**Crystals of space group Fm-3m: density and volume per atom**

For 7 crystals of space group Fm-3m, density and volume per atom were calculated with RPBE using VASP 6.6.1. The results are listed below.

```
crystal  density (g/cm³)  volume per atom (Å³)
GaSb3                6.9                  26.3
SnTe3                7.0                  29.9
Fe3Cl                6.1                  13.9
Mg3Sb                3.3                  24.8
Zr3Ge                6.9                  20.9
Ti3Al                4.1                  17.1
YbH3                 8.6                   8.5
```

Knowing density gives no clear indication of volume per atom for these crystals. Mean atomic mass divided by volume per atom gives the density. The units u and Å³ require a factor of 1.6605 for g/cm³. Of all entries, SnTe3 shows the largest volume per atom and YbH3 the smallest: 29.9 Å³ against 8.5 Å³. SnTe3 (density 7.0 g/cm³, volume per atom 29.9 Å³) and Zr3Ge (density 6.9 g/cm³, volume per atom 20.9 Å³) match closely in density but not in volume per atom.